**Volume per atom and formation energy of crystals that contain tin**

The table lists volume per atom and formation energy for 7 crystals that contain tin, calculated with PBEsol in VASP 6.6.1. The mean atomic mass column comes from the formula, not from the calculations.

| crystal | structure | volume per atom (Å³) | formation energy (eV/atom) | mean atomic mass (u) |
|---|---|---|---|---|
| Al8Sn3C3 | C2/m | 17.32 | 0.223 | 43.4 |
| In3Ag2Sn | C2/m | 22.02 | 0.043 | 113.2 |
| Nb3Sn | P6_3/mmc | 18.37 | −0.104 | 99.4 |
| ZnCuAgSnTe4 | Ama2 | 29.53 | −0.142 | 108.2 |
| K4SnP2 | R-3m | 35.81 | −0.149 | 48.1 |
| Hf3Sn3P5N3 | P-6 | 22.75 | −0.286 | 77.7 |
| NbCoSn | half-Heusler | 17.04 | −0.388 | 90.2 |

Between volume per atom and formation energy the table shows no evident link. With volume per atom at 17.32 Å³ for Al8Sn3C3 and 17.04 Å³ for NbCoSn, formation energy still separates them: 0.223 eV/atom and −0.388 eV/atom. Al8Sn3C3 has the highest formation energy at 0.223 eV/atom. NbCoSn has the lowest formation energy at −0.388 eV/atom.